This table covers 7 point defects in crystals that contain silicon. The columns give change in volume per atom and distance to the site's neighbours, calculated with MACE-MPA-0 using MACE 0.3.16.

```
crystal      crystal structure                      defect  change in volume (%)  mean distance to neighbours (Å)
Si2Ge3Sn                    Cm                     4.17% P                 -0.51                           2.4552
Si2GeC3                   P3m1                    6.25% Al                  0.57                           2.0014
VCo2Si6                  P-3m1  As-doped, cell of 36 atoms                  0.63                           2.5919
SiGeO4                  Pmn2_1                     12.5% N                  1.32                           1.8614
Ge2SiN4                     Pm                     12.5% O                  2.04                           1.9491
Ni7PdSi4Ge4                 Pm                    12.5% Pb                  2.39                           2.6807
Hf3Si3N8                    R3  Se-doped, cell of 28 atoms                 11.15                           2.4525
```

The distance to the site's neighbours ranges from 1.8614 Å for SiGeO4 with 12.5% N to 2.6807 Å for Ni7PdSi4Ge4 with 12.5% Pb. In these data, the distance to the site's neighbours does not follow the change in volume per atom in any clear way.